In the table, calculated values of the minimum direct gap and ionisation energy are given for 10 films that contain silicon. The calculations were performed with VASP 6.6.1 at the r2SCAN level.

| crystal | crystal structure | film | minimum direct gap (eV) | ionisation energy (eV) |
|---|---|---|---|---|
| K2SiF6(110) | Fm-3m | 5.7 Å | 7.944 | 8.7 |
| MgSiO3(11-20) | R3c | 7.3 Å | 4.380 | 6.9 |
| Si2N2O(010) | Cmc2_1 | 5.5 Å | 3.313 | 6.6 |
| Si5Ge(100) | Imm2 | 3.9 Å, H-capped | 2.349 | 5.2 |
| SiGe(110) | Imm2 | 6.9 Å, H-capped | 2.219 | 4.7 |
| LiInSi2O6(001) | C2/c | 5.1 Å | 1.832 | 6.2 |
| Ge2SiN4(010) | P2_1/m | 7.6 Å | 1.319 | 6.1 |
| BeSiAs2(110) | I-42d | 15.1 Å | 1.296 | 5.4 |
| ZnSiAsP(010) | Cc | 11.6 Å | 1.294 | 5.6 |
| HfSiC2(11-20) | R3m | 6.6 Å | 1.111 | 3.9 |

The ionisation energy ranges from 3.9 eV for HfSiC2(11-20) to 8.7 eV for K2SiF6(110). Where the ionisation energy is higher, the minimum direct gap is mostly larger too. Ge2SiN4(010) goes against this: its ionisation energy is higher than that of Si5Ge(100) (6.1 eV against 5.2 eV), yet its minimum direct gap is smaller (1.319 eV against 2.349 eV).